**Calculated minimum direct gaps for crystals that contain aluminium**

For 13 crystals that contain aluminium, the minimum direct gaps were computed at the PBE level with Quantum ESPRESSO. The table gives the results. Structures used here come from earlier relaxations with r2SCAN. The mean atomic mass column is computed from the chemical formula alone.

```
crystal	structure	minimum direct gap (eV)	mean atomic mass (u)
Al5BN6	R3	4.475	19.15
ScAlO3	R3c	4.843	23.99
Al3InO6	Cm	3.573	29.18
AlIn2Sb3	Imm2	0.153	103.65
Y2Al3BN6	Cm	2.364	29.47
AlIn2P3	Imm2	1.294	58.26
YAlO3	P6_3/mmc	4.069	32.78
Al2BN3	P6_3mc	4.627	17.80
SrAl2SnO6	R32	0.789	35.63
LaY5Al2O12	Cm	4.618	41.47
AlN	wurtzite	4.268	20.49
TiAl2Ru	F-43m	0.473	50.73
AlIn2N3	Imm2	0.544	49.77
```

- The mean atomic mass and the minimum direct gap tend to move in opposite directions. Where the mean atomic mass is higher, the minimum direct gap is mostly smaller.
- LaY5Al2O12 and Al3InO6 go against this tendency. LaY5Al2O12 has the higher mean atomic mass (41.47 u against 29.18 u), yet its minimum direct gap, 4.618 eV, is larger than that of Al3InO6, 3.573 eV.
- No crystal in the table exceeds the minimum direct gap of ScAlO3, and none falls below that of AlIn2Sb3.